For 13 crystals that contain germanium, the elastic constant C44 and volume per atom were calculated with PET-MAD-S 1.6, using UPET. The results are given in the table below.

```
crystal             C44 (GPa)  volume per atom (Å³)
CdGePbS4 (I-4)           2.21                 28.36
Ge2Sn3PbC2 (R3m)         7.20                 22.61
InPd4Ge (P-6m2)         21.54                 15.84
CuAgHgGeS4 (I-4)        28.02                 21.46
CuGeAsS (R3m)           29.03                 20.23
Zr4CdGeC2 (P-6m2)       38.20                 17.46
Ge2SnTe2Se (P-3m1)      45.15                 26.98
Ru4SiGe3 (R3)           57.01                 14.10
HfGeO4 (I4_1/a)         82.98                 10.31
Ti4InGeC2 (P-6m2)      109.93                 14.16
Si2GeSnC2 (I-4m2)      116.68                 15.28
Hf2GeN4 (I-42d)        117.23                 12.56
GeC (rock salt)        200.00                 10.19
```

Among these crystals, the volume per atom of CdGePbS4 is the largest, at 28.36 Å³. That of GeC is the smallest, at 10.19 Å³. The table shows a tendency for the volume per atom to be smaller in crystals whose elastic constant C44 is higher.

One exception concerns Ge2SnTe2Se and InPd4Ge. The elastic constant C44 is higher for Ge2SnTe2Se (45.15 GPa) than for InPd4Ge (21.54 GPa), while the volume per atom of Ge2SnTe2Se, at 26.98 Å³, is larger than that of InPd4Ge, at 15.84 Å³. Among the crystals listed, 3 contain sulfur. Their mean volume per atom is 23.35 Å³, compared with 15.95 Å³ for the rest.